## Data brief: band gaps of crystals with the zinc-blende structure

Using LDA (VWN) in FLEUR, the band gaps were calculated for 15 crystals with the zinc-blende structure, and the results are tabulated below. The geometries used were relaxed with PBE in advance. The mean atomic mass column follows directly from each formula and was not calculated. Band gaps calculated with LDA (VWN) are usually smaller than measured ones.

| crystal | mean atomic mass (u) | band gap (eV) |
|---|---|---|
| GaN | 41.9 | 1.56 |
| InN | 64.4 | 0.00 |
| TiGe | 60.2 | 0.21 |
| GaSb | 95.7 | 0.00 |
| BSb | 66.3 | 0.75 |
| CdTe | 120.0 | 0.32 |
| GaAs | 72.3 | 0.00 |
| GeSb | 97.2 | 0.00 |
| BAs | 42.9 | 1.16 |
| TaGe | 126.8 | 0.00 |
| HgTe | 164.1 | 0.00 |
| AlAs | 51.0 | 1.41 |
| GeC | 42.3 | 1.60 |
| SiGe | 50.4 | 0.53 |
| GaP | 50.3 | 1.36 |

On the whole, the mean atomic mass falls as the band gap rises. CdTe and InN run against this: CdTe has the larger band gap (0.32 eV against 0.00 eV), yet its mean atomic mass is higher, 120.0 u against 64.4 u. The band gap shows no steady trend down the group: BAs 1.16 eV, AlAs 1.41 eV, GaAs 0.00 eV.